Minimum direct gap, effective electron mass and effective hole mass of crystals that contain aluminium

We use GPAW 26.7.0 with PBE+D3 to calculate the minimum direct gap, effective electron mass and effective hole mass of 8 crystals that contain aluminium. The table shows the results.

| crystal | minimum direct gap (eV) | electron mass (mₑ) | hole mass (mₑ) |
|---|---|---|---|
| AlGa2InAs4 (Pm) | 0.404 | 0.032 | 0.08 |
| Al2InSb3 (P3m1) | 0.622 | 0.049 | 0.11 |
| Al2InAs3 (P3m1) | 0.779 | 0.065 | 0.16 |
| Al4SbAs3 (Amm2) | 0.791 | 0.129 | 0.22 |
| AlGaTe2 (P3m1) | 0.913 | 0.361 | 0.29 |
| InAlN2 (P3m1) | 0.927 | 0.144 | 0.40 |
| AlInS3 (R32) | 1.650 | 0.135 | 0.68 |
| Al2InP3 (P3m1) | 1.856 | 0.352 | 0.31 |

The effective hole mass and the minimum direct gap mostly rise together: a larger effective hole mass usually comes with a larger minimum direct gap. The trend breaks for InAlN2 and Al2InP3. Although the effective hole mass of InAlN2 is larger (0.40 mₑ, compared with 0.31 mₑ for Al2InP3), the minimum direct gap of InAlN2 is smaller (0.927 eV, compared with 1.856 eV). The mean minimum direct gap is 0.658 eV for the 3 crystals that contain arsenic, compared with 1.194 eV for the rest of the table.